Using VASP with r2SCAN, we calculated the mean nearest-neighbour distance and net spin moment per atom for 6 crystals of three elements. The table shows what came out. The mean atomic mass in the table is not a result of the calculations. It follows directly from the formula.

```
crystal   structure  mean atomic mass (u)  mean nearest-neighbour distance (Å)  net moment per atom (μB)
CrHO2          I4/m                    21                                1.435                       0.8
FeSbO3          R3m                    45                                1.940                       0.0
TiTaO4       I4_1md                    49                                1.975                       0.2
NaV2O4       spinel                    27                                2.006                       0.4
TiCo2Ge     Heusler                    60                                2.514                       0.5
Mn3ZnTe4      P-43m                    93                                2.702                       1.9
```

The largest mean nearest-neighbour distance belongs to Mn3ZnTe4 (2.702 Å). The smallest mean nearest-neighbour distance belongs to CrHO2 (1.435 Å). As a rule of thumb for this table, the mean atomic mass is higher in crystals whose mean nearest-neighbour distance is larger. NaV2O4 and FeSbO3 go against this. Although NaV2O4 has the larger mean nearest-neighbour distance of the two, 2.006 Å against 1.940 Å, its mean atomic mass is lower, 27 u against 45 u.